Defect formation energy, outward shift of the neighbours and gap between filled and empty levels of point defects in crystals that contain gallium

In the table, 6 point defects in crystals that contain gallium are given with their defect formation energy, outward shift of the neighbours and gap between filled and empty levels, which were obtained from r2SCAN calculations in the unnamed plane-wave code.

| crystal | crystal structure | defect | defect formation energy (eV) | mean outward shift of neighbours (Å) | gap between filled and empty levels (eV) |
|---|---|---|---|---|---|
| MgGa2O4 | Imma | Ga vacancy (4-fold site), cell of 27 atoms | 10.305 | 0.205 | 0.00 |
| Ga3AsP2 | Cm | Ga-on-As antisite (site 1 of 2), cell of 36 atoms | 2.573 | 0.001 | 0.00 |
| GaB2As2N | P3m1 | B-on-Ga antisite, cell of 54 atoms | 1.992 | -0.286 | 0.04 |
| Ga3In2P3S3 | Pmm2 | S vacancy (2-fold site), cell of 32 atoms | 1.361 | -0.365 | 1.15 |
| AlGa6P4N3 | R3m | N-on-P antisite (site 2 of 4), cell of 56 atoms | 0.003 | -0.267 | 0.00 |
| GaInAsP | Pmm2 | P-on-As antisite, cell of 32 atoms | -0.050 | -0.061 | 0.76 |

Gap between filled and empty levels and outward shift of the neighbours tend to run in opposite directions: where the gap between filled and empty levels is larger, the outward shift of the neighbours is mostly smaller. This does not hold for every pair. The P-on-As antisite in GaInAsP has a larger gap between filled and empty levels than the B-on-Ga antisite in GaB2As2N (0.76 eV against 0.04 eV), but a larger outward shift of the neighbours (-0.061 Å against -0.286 Å). The defects are neutral, and their energies refer to atoms exchanged with the pure elements.